**Minimum direct gap, ionisation energy and electron affinity of films that contain antimony from calculation**

The minimum direct gap, ionisation energy and electron affinity shown in the table for 16 films that contain antimony are not measured but computed, using HSE06@PBE as implemented in GPAW. It should be kept in mind that the geometries come from a prior relaxation with PBEsol.

\begin{tabular}{lrrrrr}
\hline
crystal & crystal structure & film & minimum direct gap (eV) & ionisation energy (eV) & electron affinity (eV) \\
\hline
SrSb2O6(10-11) & P-31m & 7.0 Å & 3.989 & 8.0 & 4.0 \\
Li3SbO4(100) & I4/mmm & 10.4 Å & 3.588 & 7.1 & 3.7 \\
SrBiSbO6(11-20) & P312 & 8.2 Å & 2.595 & 8.2 & 5.6 \\
Al2Ga2SbAsP2(010) & Cm & 4.0 Å & 2.529 & 5.9 & 3.5 \\
ZnSb2O6(001) & P4\_2/mnm & 18.7 Å & 2.447 & 8.6 & 6.1 \\
Ga4SbAsP2(010) & Cm & 4.0 Å & 2.390 & 5.6 & 3.4 \\
Ga2In2SbAsP2(11-20) & – & 8 Å, Sb at the surface & 2.091 & 5.3 & 3.5 \\
Ca2SbCl(11-20) & P3m1 & 9.2 Å & 1.895 & 4.4 & 2.5 \\
AlGa3SbAs3(010) & Cm & 8.2 Å & 1.890 & 5.3 & 3.8 \\
Al6SbAs3P2(010) & Cm & 18.1 Å & 1.787 & 5.5 & 4.2 \\
Al3Sb2P(100) & Imm2 & 8.4 Å & 1.750 & 5.5 & 4.0 \\
Ga2In2Sb3P(11-20) & – & 9 Å, P at the surface & 1.604 & 5.2 & 3.7 \\
Li3Sb(110) & Fm-3m & 9.2 Å & 1.399 & 4.0 & 2.6 \\
Al2InSbAs2(100) & Imm2 & 6.3 Å & 1.165 & 5.3 & 4.6 \\
InSb(110) & – & 12 Å, Sb at the surface & 1.115 & 4.8 & 3.7 \\
LiSbTe2(11-20) & P-3m1 & 8.5 Å & 1.031 & 4.9 & 3.9 \\
\hline
\end{tabular}

The two ends of the table in ionisation energy are ZnSb2O6(001), with 8.6 eV, and Li3Sb(110), with 4.0 eV, the former having the highest ionisation energy and the latter the lowest ionisation energy. The table suggests that the minimum direct gap follows the ionisation energy in the same direction, so that a higher ionisation energy generally goes along with a larger minimum direct gap. Al2InSbAs2(100) and Ca2SbCl(11-20) run against this tendency. Al2InSbAs2(100) has the higher ionisation energy (5.3 eV against 4.4 eV), while its minimum direct gap of 1.165 eV is smaller than the 1.895 eV of Ca2SbCl(11-20). A further exception is ZnSb2O6(001): its ionisation energy of 8.6 eV is higher than the 7.1 eV of Li3SbO4(100), yet its minimum direct gap, 2.447 eV, is smaller than that of Li3SbO4(100), 3.588 eV. The 4 crystals that contain oxygen have a mean ionisation energy of 8.0 eV, compared with 5.1 eV for the remaining ones.